Point defects in crystals that contain oxygen: change in volume per atom and distance to the site's neighbours

The following table gives calculated values of change in volume per atom and distance to the site's neighbours for 7 point defects in crystals that contain oxygen. All calculations used PET-OMat-S and were run in UPET.

```
crystal	crystal structure	defect	change in volume (%)	mean distance to neighbours (Å)
Cd2SO	Cmmm	Cl-doped, +0.5% biaxial strain in the (110) plane, cell of 32 atoms	0.955	2.64
HfO2	P4_2/nmc	6.25% N, +1% biaxial strain in the (001) plane	-0.241	2.09
Zr3HfO8	P-42m	Nb-doped, cell of 24 atoms	-1.225	2.02
IrO2	P4_2/mnm	Fe-doped, cell of 24 atoms	-0.286	2.01
MnCdO2	R-3m	Al-doped, cell of 28 atoms	-1.291	2.00
ZnO	wurtzite	12.5% N	-0.282	1.96
WO3	P6/mmm	11.1% Ti	0.129	1.95
```

Reading down the change in volume per atom column, the largest value is that of Cl-doped Cd2SO, 0.955 %, and the smallest value is that of Al-doped MnCdO2, −1.291 %. Plotting the distance to the site's neighbours against the change in volume per atom for these entries gives no recognizable trend.